Band gaps for a set of crystals that contain silicon

Quantum ESPRESSO calculations with PW91 gave the band gaps of the 10 crystals that contain silicon in the table. Structures were relaxed beforehand with LDA. The mean atomic mass follows directly from each formula and is not an output of the calculations. As a rule, PW91 underestimates band gaps compared with measurement.

| crystal | band gap (eV) | mean atomic mass (u) |
|---|---|---|
| SiC (R3m) | 1.89 | 20 |
| TiSiC2 (P3m1) | 1.10 | 25 |
| Si2GeN4 (R3m) | 2.74 | 26 |
| Si3Ge (P3m1) | 0.37 | 39 |
| Si3Sn (P3m1) | 0.00 | 51 |
| SiGeSe2S2 (C2) | 1.56 | 54 |
| MoSiGe (Cm) | 0.00 | 66 |
| TaSiGe (Cm) | 0.00 | 94 |
| WSiGe (Cm) | 0.00 | 95 |
| Si2SnPb (P3m1) | 0.00 | 96 |

In this table, a larger band gap usually comes with a lower mean atomic mass. An exception: SiGeSe2S2 has a larger band gap than Si3Ge (1.56 eV against 0.37 eV), yet its mean atomic mass is higher (54 u against 39 u).